Below are the elastic constant C44, maximum zone-centre phonon frequency without LO shift and elastic constant C11 of 12 crystals of space group Fm-3m. None of these numbers comes from experiment. They were all calculated in VASP at the LDA level.

```
crystal    C44 (GPa)  max. phonon at Γ, no LO shift (cm⁻¹)  C11 (GPa)
LiHf2BiO6      56.29                                933.08     403.88
Li3Ga          36.23                                404.46      42.83
Li3Au          31.30                                392.22      45.51
Li3Cd          23.29                                368.40      31.95
Li3Sb          53.35                                352.06      52.88
Li3Mg          16.40                                348.98      23.29
Ti3Al          52.23                                320.83     128.08
AlRu3          99.29                                312.47     286.77
Tl2TeCl6       11.27                                310.55      39.73
AlCu3         121.84                                304.86     167.62
AlAg3          61.66                                206.60     130.79
Na3Sb          29.05                                174.47      30.73
```

A rough rule holds in this set. A higher elastic constant C11 tends to come with a higher elastic constant C44. Treat it as a tendency only. Here is a case that breaks the rule. LiHf2BiO6 has an elastic constant C11 of 403.88 GPa, AlCu3 one of 167.62 GPa. So the elastic constant C11 is higher for LiHf2BiO6. Its elastic constant C44 is 56.29 GPa, though, and that is lower than 121.84 GPa for AlCu3. We see the same kind of exception for Tl2TeCl6 and Na3Sb. The elastic constant C11 is higher for Tl2TeCl6 (39.73 GPa) than for Na3Sb (30.73 GPa). The elastic constant C44 does not follow. It is lower for Tl2TeCl6 (11.27 GPa) than for Na3Sb (29.05 GPa).